### Calculated volume per atom, density and Fermi velocity for crystals of three elements

For 8 crystals of three elements we calculated the volume per atom, density and Fermi velocity with r2SCAN, using the unnamed plane-wave code, and the results are collected in the following table. We list the mean atomic mass for reference. It is worked out from the formula, not from the calculations.

```
crystal     structure  mean atomic mass (u)  volume per atom (Å³)  density (g/cm³)  mean Fermi velocity (×10⁵ m/s)
SrLiO2         P4/mmm                    32                 13.22              4.0                             2.4
Ti2SiC           R-3m                    34                 13.02              4.3                             4.3
ZrTiSi            R3m                    56                 19.58              4.7                             2.5
Ga2TeS           R-3m                    75                 21.43              5.8                             8.4
MnCuSb   half-Heusler                    80                 18.83              7.1                             6.3
Hf2CoCu        P4/mmm                   120                 15.96             12.5                             3.6
AlInBi2          R-3m                   140                 28.45              8.2                             8.6
AuPtSn2         P-3m1                   157                 21.48             12.2                             8.2
```

The volume per atom and the Fermi velocity mostly rise together here. Not every pair fits. ZrTiSi has a volume per atom of 19.58 Å³ and Ti2SiC one of 13.02 Å³, so the volume per atom of ZrTiSi is larger, but the Fermi velocity of ZrTiSi is lower: 2.5 ×10⁵ m/s, compared with 4.3 ×10⁵ m/s for Ti2SiC.